I calculated the elastic constant C44, elastic constant C12, transverse speed of sound and mean nearest-neighbour distance of 13 crystals that contain chlorine with PBEsol, using GPAW 26.7.0, and the values are collected below.

| crystal | C44 (GPa) | C12 (GPa) | transverse speed of sound (km/s) | mean nearest-neighbour distance (Å) |
|---|---|---|---|---|
| CsTiTlCl6 (P3m1) | 3 | 12 | 1.208 | 2.5517 |
| Cs2ReCl6 (Fm-3m) | 8 | 9 | 1.273 | 2.6322 |
| Cs2SnCl6 (Fm-3m) | 8 | 8 | 1.329 | 2.7166 |
| KTlCl2 (P-3m1) | 13 | 17 | 1.388 | 3.1264 |
| Rb2WCl6 (Fm-3m) | 10 | 12 | 1.435 | 2.6073 |
| K2SnCl6 (Fm-3m) | 10 | 12 | 1.670 | 2.6754 |
| RbCl (rock salt) | 5 | 5 | 1.716 | 3.2643 |
| Cs2NaYCl6 (Fm-3m) | 9 | 10 | 1.898 | 2.8445 |
| Cs2NaAlCl6 (Fm-3m) | 13 | 14 | 2.052 | 2.6344 |
| K2CuAsCl6 (Fm-3m) | 15 | 30 | 2.240 | 2.6469 |
| CaCl2 (fluorite) | 7 | 18 | 2.440 | 2.8677 |
| Li3BrCl2 (I4/mmm) | 22 | 18 | 2.855 | 2.5178 |
| Ca2PCl (R-3m) | 21 | 26 | 3.098 | 2.8525 |

Crystals with a higher transverse speed of sound mostly have a higher elastic constant C12 as well. One exception is RbCl: its transverse speed of sound is higher than that of CsTiTlCl6 (1.716 km/s against 1.208 km/s), yet its elastic constant C12 is lower (5 GPa against 12 GPa). Of all entries, Ca2PCl shows the highest transverse speed of sound, at 3.098 km/s, while the lowest transverse speed of sound belongs to CsTiTlCl6, at 1.208 km/s.